The values in the table are not measured but calculated: formation energy and density of states near the Fermi level for 7 crystals that contain mercury, obtained with r2SCAN in VASP 6.6.1.

| crystal | formation energy (eV/atom) | DOS within 0.2 eV of the Fermi level (states/eV per atom) |
|---|---|---|
| HgPb2H6 (I4/mmm) | 0.5023 | 0.160 |
| MgHg3O4 (Pmmm) | -0.8504 | 0.195 |
| HgSnPb2Te4 (P2/m) | -0.3082 | 0.219 |
| Hg4SnS5 (R-3m) | -0.1533 | 0.225 |
| Hg2SnPbS4 (Cmmm) | -0.2937 | 0.231 |
| HgSn2Pb2Te5 (P4mm) | -0.1532 | 0.266 |
| Cd3HgSe4 (R-3m) | -0.4946 | 0.329 |

Of the crystals in the table, HgPb2H6 has the highest formation energy, 0.5023 eV/atom, and MgHg3O4 the lowest, -0.8504 eV/atom. For this set, the formation energy and the density of states near the Fermi level appear to be unrelated. A mean formation energy of -0.0632 eV/atom is found for the 4 crystals that contain lead, and one of -0.4994 eV/atom for the rest.